Calculated values of effective electron mass and effective hole mass for crystals that contain gallium

We calculated the effective electron mass and effective hole mass of 13 crystals that contain gallium with GLLB-SC, using GPAW 26.7.0, and collect the results in the table below. The crystal structures used in these calculations had been relaxed beforehand with PBEsol. The mean atomic mass listed in the table is not a calculated quantity but follows directly from the chemical formula.

| crystal | mean atomic mass (u) | electron mass (mₑ) | hole mass (mₑ) |
|---|---|---|---|
| AlGaO3 (R3c) | 28.94 | 0.38 | 1.77 |
| AlGa3P4 (P-43m) | 45.01 | 0.34 | 0.28 |
| AlGaAsP (Pmm2) | 50.65 | 0.33 | 0.26 |
| Al3GaP4 (P-43m) | 34.32 | 0.32 | 0.36 |
| AlGaIn2O6 (R3) | 42.23 | 0.29 | 2.03 |
| Ga3BP4 (P-43m) | 42.98 | 0.27 | 0.33 |
| Ga3AlN4 (I-42m) | 36.52 | 0.23 | 0.48 |
| Al2Ga5InN8 (I-4m2) | 39.34 | 0.21 | 0.56 |
| Ga2InN3 (P3m1) | 49.38 | 0.13 | 0.38 |
| Ga5As3P2 (Cm) | 63.53 | 0.08 | 0.17 |
| Al4GaInSb6 (P3m1) | 85.25 | 0.08 | 0.19 |
| AlGa2As3 (Imm2) | 65.20 | 0.08 | 0.17 |
| GaAgTeSe (Cc) | 96.04 | 0.07 | 0.16 |

Among the crystals considered, AlGaO3 has the largest effective electron mass (0.38 mₑ), whereas GaAgTeSe has the smallest effective electron mass (0.07 mₑ). The effective electron mass and the mean atomic mass are inversely correlated: where the effective electron mass is larger, the mean atomic mass is usually lower. Comparing AlGaAsP and Al2Ga5InN8 shows a deviation from this behaviour, since AlGaAsP combines a larger effective electron mass (0.33 mₑ against 0.21 mₑ) with a mean atomic mass that is higher (50.65 u against 39.34 u). The mean effective electron mass is 0.25 mₑ among the 9 crystals that contain aluminium and 0.14 mₑ among the remaining ones.